Computed volume per atom and Young's modulus for crystals of space group P-62m

For 13 crystals of space group P-62m I calculated volume per atom and Young's modulus with PET-OMAD-S. The runs were done in UPET 0.3.1, and the results are in the table.

| crystal | volume per atom (Å³) | Young's modulus (GPa) |
|---|---|---|
| TaV5N6 | 8.696 | 478 |
| NbVN2 | 9.595 | 497 |
| TaNb5N6 | 10.446 | 436 |
| Pt5Mo | 14.916 | 215 |
| Zn3Cu2Au7 | 15.482 | 73 |
| Mg6SeS5 | 17.979 | 103 |
| Mg6Se5S | 19.845 | 88 |
| Mg5Cd | 21.548 | 50 |
| NaLi5 | 22.928 | 10 |
| NaMg5 | 23.728 | 41 |
| BaNaP | 27.682 | 47 |
| Mg4PBr5 | 27.928 | 27 |
| Cs5NaSe3 | 43.816 | 8 |

The largest volume per atom in the table belongs to Cs5NaSe3 (43.816 Å³), the smallest to TaV5N6 (8.696 Å³). In most cases, the crystal with the larger volume per atom has the lower Young's modulus. Compare BaNaP with NaLi5: volume per atom 27.682 Å³ against 22.928 Å³, so BaNaP has the larger volume per atom. Its Young's modulus, 47 GPa, is still higher than the 10 GPa of NaLi5. For the 3 entries that contain nitrogen, the average volume per atom comes to 9.579 Å³, and for the remainder to 23.585 Å³.